Computed distance to the site's neighbours and substitution energy for boron-doped crystals

For 13 boron-doped crystals, the distance to the site's neighbours and substitution energy were calculated with PBE in the unnamed code and are given below.

```
crystal     crystal structure                     defect  mean distance to neighbours (Å)  substitution energy (eV)
Si2GeC                   P3m1  B-doped, cell of 36 atoms                           2.0782                     -1.48
Na2CO3                   C2/m  B-doped, cell of 48 atoms                           1.3684                     -0.58
Zr2Ta5C7                 R-3m  B-doped, cell of 42 atoms                           2.2672                      0.00
AlW2N                P6_3/mmc  B-doped, cell of 32 atoms                           2.1726                      0.02
HfTa2Nb2C5                R3m  B-doped, cell of 30 atoms                           2.2773                      0.03
ZnSb2O4              P4_2/mbc  B-doped, cell of 28 atoms                           2.0079                      0.16
HfTaC2                   R-3m  B-doped, cell of 28 atoms                           2.3026                      0.48
HfWCN                    P3m1  B-doped, cell of 36 atoms                           2.2786                      1.00
SiGe4Sn3                P-43m  B-doped, cell of 32 atoms                           2.1677                      1.12
Mg3Zn2O5                 Immm  B-doped, cell of 50 atoms                           1.8927                      1.42
Al4Cu3                   C2/m  B-doped, cell of 35 atoms                           2.6677                      1.66
HfSi5C6                    Pm  B-doped, cell of 24 atoms                           1.9992                      1.73
Mg2SiSnO6                  R3  B-doped, cell of 40 atoms                           2.2214                      3.85
```

No systematic dependence of the substitution energy on the distance to the site's neighbours is apparent. The distance to the site's neighbours ranges from 1.3684 Å for B-doped Na2CO3 to 2.6677 Å for B-doped Al4Cu3. Averaged over the 4 crystals that contain oxygen, the distance to the site's neighbours is 1.8726 Å, against 2.2457 Å for the rest.

The defects are neutral, and their energies are for atoms exchanged with the pure elements.